Set out below are the ionisation energy, surface energy, electron affinity and band gap of 12 films with (110) faces that contain oxygen. Every value was calculated with GPAW 26.7.0, using LDA.

\begin{tabular}{lrrrrrr}
\hline
crystal & crystal structure & film & ionisation energy (eV) & surface energy (J/m²) & electron affinity (eV) & band gap (eV) \\
\hline
Ta2O5(110) & Cmmm & 7.3 Å & 6.9 & 0.82 & 4.22 & 2.69 \\
CdO(110) & zinc blende & 14.2 Å & 6.0 & 0.96 & 5.79 & 0.26 \\
Cu3AgO2(110) & Cmce & 8.7 Å & 5.8 & 1.12 & 5.60 & 0.21 \\
Sc2Si2O7(110) & C2/m & 10.1 Å & 7.5 & 1.15 & 3.25 & 4.27 \\
ZrHfO4(110) & I4\_1/a & 3.5 Å & 6.3 & 1.20 & 2.73 & 3.59 \\
SrO(110) & rock salt & 9.0 Å & 3.4 & 1.44 & 1.67 & 1.69 \\
ZrSiO4(110) & I4\_1/amd & 4.6 Å & 8.1 & 1.52 & 4.06 & 4.00 \\
MgO(110) & zinc blende & 8.0 Å & 5.8 & 1.57 & 2.90 & 2.86 \\
ZrO2(110) & I4\_1/amd & 5.6 Å & 6.9 & 1.66 & 2.97 & 3.96 \\
CaO(110) & rock salt & 13.3 Å & 3.9 & 1.78 & 1.57 & 2.37 \\
SiO2(110) & I-4 & 18.5 Å & 8.1 & 1.84 & 4.24 & 3.83 \\
Si2N2O(110) & Cmc2\_1 & 14.0 Å & 7.0 & 2.08 & 3.22 & 3.73 \\
\hline
\end{tabular}

Averaged over the 4 crystals that contain silicon, the ionisation energy is 7.7 eV, compared with 5.6 eV for the others. On the whole, crystals with a higher ionisation energy also have a larger band gap, though the tendency is not without exceptions. The tendency does not hold for CdO(110) and CaO(110). Although the ionisation energy of CdO(110) is higher (6.0 eV as against 3.9 eV), its band gap of 0.26 eV is smaller than the 2.37 eV of CaO(110).